Each of the 10 carbon interstitials in crystals that contain silicon below was calculated with PBEsol in Quantum ESPRESSO 7.5, and the table gives the resulting defect formation energy and density of states near the Fermi level.

| crystal | crystal structure | defect | defect formation energy (eV) | DOS within 0.4 eV of the Fermi level (states/eV per atom) |
|---|---|---|---|---|
| Si8GeC7 | Cm | C interstitial, cell of 33 atoms | 4.49 | 0.06 |
| MoSi2 | I4/mmm | C interstitial, cell of 28 atoms | 4.24 | 0.18 |
| CoNi2Si6 | Immm | C interstitial, cell of 37 atoms | 4.01 | 0.21 |
| CaSi2 | R-3m | C interstitial, cell of 25 atoms | 2.55 | 0.21 |
| Si4Ge3C | P-43m | C interstitial, cell of 33 atoms | 2.23 | 0.21 |
| PtSi | Pnma | C interstitial, cell of 33 atoms | 3.95 | 0.27 |
| BaPtSi3 | I4mm | C interstitial, cell of 26 atoms | 1.66 | 0.33 |
| Si | I4_1/amd | C interstitial, cell of 33 atoms | 2.05 | 0.37 |
| ZrTiSiGe | Pm | C interstitial, cell of 33 atoms | 1.67 | 0.40 |
| YSi2 | P6/mmm | C interstitial, cell of 25 atoms | 1.66 | 0.46 |

On the whole, the density of states near the Fermi level falls as the defect formation energy rises: where the defect formation energy is higher, the density of states near the Fermi level tends to be lower. Compare the C interstitial in PtSi and the C interstitial in Si4Ge3C: the defect formation energy is 3.95 eV for the C interstitial in PtSi and 2.23 eV for the C interstitial in Si4Ge3C, while the density of states near the Fermi level is 0.27 states/eV per atom and 0.21 states/eV per atom. So here the higher defect formation energy goes with the higher density of states near the Fermi level. Each defect is neutral, and its energy assumes that atoms are exchanged with the pure elements.